# Band gap and effective electron mass for a set of crystals that contain carbon

For 6 crystals that contain carbon, we calculated the band gap and effective electron mass with HSE06+D3(BJ) as implemented in VASP. The calculations used structures that had previously been relaxed with r2SCAN+D3(BJ). Unlike the other columns, the mean atomic mass was not calculated but taken from the formula.

| crystal | band gap (eV) | electron mass (mₑ) | mean atomic mass (u) |
|---|---|---|---|
| C5Br4 (P2_1/c) | 2.7 | 1.632 | 42.19 |
| HgH3CSO3 (C2/c) | 4.3 | 0.634 | 32.85 |
| Te2H16C11 (P-1) | 1.0 | 2.109 | 13.91 |
| H16Se2C11 (P-1) | 2.3 | 4.957 | 10.56 |
| H16C11S2 (P-1) | 2.7 | 2.336 | 7.32 |
| H16C11O2 (P-1) | 4.1 | 1.004 | 6.22 |

Of all crystals listed, HgH3CSO3 has the largest band gap (4.3 eV), while Te2H16C11 has the smallest band gap (1.0 eV). There is a tendency for the effective electron mass to be smaller where the band gap is larger. H16Se2C11 and Te2H16C11 run against this tendency. H16Se2C11 has the larger band gap of the two (2.3 eV against 1.0 eV), yet its effective electron mass is larger (4.957 mₑ against 2.109 mₑ).